Using GPAW with PBEsol+SOC, the density of states near the Fermi level and work function were calculated for each of 6 films that contain silicon, and the table records the results. Before these calculations, the crystal structures had been relaxed with PBE.

| crystal | crystal structure | film | DOS within 0.2 eV of the Fermi level (states/eV per atom) | work function (eV) |
|---|---|---|---|---|
| Zr3RuW2Si3(010) | – | 12 Å, Si at the surface | 0.8 | 3.95 |
| Zr3PtRuW2Si2(010) | – | 12 Å, Pt at the surface | 0.7 | 4.21 |
| LaIrSi3(100) | I4mm | 4.3 Å | 0.7 | 4.16 |
| MoSiGe(110) | I4mm | 11.6 Å | 0.5 | 4.32 |
| Mo3Si2Ge4(001) | – | 12 Å, Si at the surface | 0.5 | 4.46 |
| Rh3SiGe2(001) | – | 10 Å, Si at the surface | 0.5 | 4.67 |

In this set, the work function ranged from 3.95 eV for Zr3RuW2Si3(010) to 4.67 eV for Rh3SiGe2(001). When the crystals were compared by work function and by density of states near the Fermi level, a larger work function was mostly matched by a lower density of states near the Fermi level.